This table gives the longitudinal speed of sound and shear modulus of 11 crystals of four elements. The values are results of calculations with PET-OMat-S in UPET.

```
crystal,structure,longitudinal speed of sound (km/s),shear modulus (GPa)
Fe3Ni5PdPt3,Pm,4.567,82
Co2NiPtSi4,Pmm2,5.726,61
GaIn4Sb3As2,Cm,3.661,22
TiTaNb2N4,P4/mmm,6.790,97
CdNi4HgO8,I-4m2,5.027,39
Li2AlGaO4,C2/m,7.636,80
TaCoAgRu,Pmmm,5.168,104
Ge6SnTe6Se,Cm,3.062,18
Sc3AlInN5,R3m,8.222,114
MgMnPtO4,Imma,5.329,44
AlGaNiPd,P4mm,5.031,45
```

A trend is visible. Crystals with a higher shear modulus mostly show a higher longitudinal speed of sound. Fe3Ni5PdPt3 is an exception. Its shear modulus is higher than that of MgMnPtO4 (82 GPa against 44 GPa). Yet its longitudinal speed of sound, 4.567 km/s, is lower than that of MgMnPtO4, 5.329 km/s. The same holds for TaCoAgRu and Li2AlGaO4. The shear modulus of TaCoAgRu is 104 GPa, and that of Li2AlGaO4 is 80 GPa. Thus TaCoAgRu has the higher shear modulus. Its longitudinal speed of sound of 5.168 km/s is nevertheless lower than the 7.636 km/s of Li2AlGaO4. Of all entries, Sc3AlInN5 has the highest longitudinal speed of sound (8.222 km/s). At the other end stands Ge6SnTe6Se, with 3.062 km/s.